### Computed density and volume per atom of selected crystals that contain fluorine

For 17 crystals that contain fluorine, the table lists density and volume per atom as calculated at the PBE level in VASP. Note on the table: the mean atomic mass is taken from the formula and is not a calculated quantity.

```
crystal  structure  density (g/cm³)  mean atomic mass (u)  volume per atom (Å³)
LiF           C2/c             2.63                    13                  8.20
LiF           I4mm             2.59                    13                  8.31
Li3OF        Pm-3m             1.86                    11                  9.96
BeRuF6       Fm-3m             3.69                    28                 12.62
Si2F          Cmcm             3.03                    25                 13.75
Si2F3        Pm-3m             2.46                    23                 15.26
ZrF         P4/nmm             5.91                    55                 15.49
Al3Si2F       P3m1             2.75                    26                 15.70
KNaF2         R-3m             2.56                    25                 16.22
BiF2        I4/mmm             8.15                    82                 16.77
PbF6         Im-3m             4.44                    46                 17.15
Ge2F3       P6/mmm             3.42                    40                 19.64
Zn2PbF      P4/mmm             7.43                    89                 19.94
TaCl3F         R3m             4.72                    61                 21.55
Sn4F         Pm-3m             6.41                    99                 25.58
Lu3Y2F      P6/mmm             6.13                   120                 32.58
Cs3LaF2     P6/mmm             4.11                    96                 38.74
```

Where the mean atomic mass is higher, the density tends to be higher too. The tendency does not hold for Lu3Y2F and BiF2. Although Lu3Y2F has the higher mean atomic mass, 120 u compared with 82 u, its density of 6.13 g/cm³ is lower than the 8.15 g/cm³ of BiF2. The volume per atom of Lu3Y2F is 32.58 Å³, compared with 16.77 Å³ for BiF2. Since density is mass per volume, this extra room more than makes up for the heavier atoms of Lu3Y2F, and Lu3Y2F ends up the less dense of the two. I see the same kind of exception when comparing Cs3LaF2 with ZrF. The mean atomic mass of Cs3LaF2 is higher, 96 u against 55 u, yet the density of Cs3LaF2 is lower, 4.11 g/cm³ against 5.91 g/cm³ for ZrF. Although Cs3LaF2 has heavier atoms than ZrF, its density is lower. This follows from the volume per atom, which is 38.74 Å³ for Cs3LaF2 and 15.49 Å³ for ZrF. The larger volume outweighs the larger mass. The density is highest for BiF2 and lowest for Li3OF. The 3 crystals that contain lithium have a mean density of 2.36 g/cm³, against 4.66 g/cm³ for the others.